## Bulk modulus, Poisson's ratio, lattice thermal conductivity at 300 K and Debye temperature across crystals that contain magnesium

For 11 crystals that contain magnesium, we calculated the bulk modulus, Poisson's ratio, lattice thermal conductivity at 300 K and Debye temperature. The calculations used PET-OMAD-S and were carried out in UPET 0.3.1.

| crystal | bulk modulus (GPa) | Poisson's ratio | lattice thermal conductivity at 300 K (W/(m K)) | elastic Debye temperature (K) |
|---|---|---|---|---|
| MgHgTe2 (P3m1) | 37.6 | 0.370 | 1.21 | 139.96 |
| Mg2BeCd2Te5 (R3m) | 39.8 | 0.345 | 3.53 | 178.32 |
| MgSe (wurtzite) | 48.8 | 0.393 | 12.13 | 210.11 |
| Mg3BeSe4 (P-43m) | 51.9 | 0.326 | 14.35 | 281.14 |
| Mg3HgS4 (P-4m2) | 56.5 | 0.366 | 3.37 | 253.19 |
| MgAg2SnS4 (I-42m) | 56.8 | 0.360 | 1.53 | 235.95 |
| MgBeCdS3 (P3m1) | 63.9 | 0.358 | 6.53 | 303.24 |
| MgZn2O3 (P3m1) | 133.7 | 0.359 | 32.89 | 434.77 |
| MgCdO2 (Pmmn) | 142.3 | 0.292 | 5.60 | 492.50 |
| MgSnB2O6 (R-3) | 145.7 | 0.250 | 14.73 | 684.58 |
| MgGeN2 (R-3m) | 192.6 | 0.186 | 20.06 | 819.41 |

There is a clear tendency here. The lattice thermal conductivity at 300 K is usually higher when the Debye temperature is higher. MgCdO2 and Mg3BeSe4 break the pattern. The Debye temperature of MgCdO2, 492.50 K, is higher than the 281.14 K of Mg3BeSe4. Even so, its lattice thermal conductivity at 300 K is lower: 5.60 W/(m K) against 14.35 W/(m K). The tendency also breaks down for Mg3HgS4 and MgSe. With 253.19 K, Mg3HgS4 has a higher Debye temperature than MgSe, which has 210.11 K. Even so, the lattice thermal conductivity at 300 K of Mg3HgS4 is lower, at 3.37 W/(m K) versus 12.13 W/(m K). Crystals that contain oxygen number 3 here. They have a mean lattice thermal conductivity at 300 K of 17.74 W/(m K), while the others have one of 7.84 W/(m K). Of all the crystals here, MgZn2O3 has the highest lattice thermal conductivity at 300 K, at 32.89 W/(m K). MgHgTe2 has the lowest, at 1.21 W/(m K).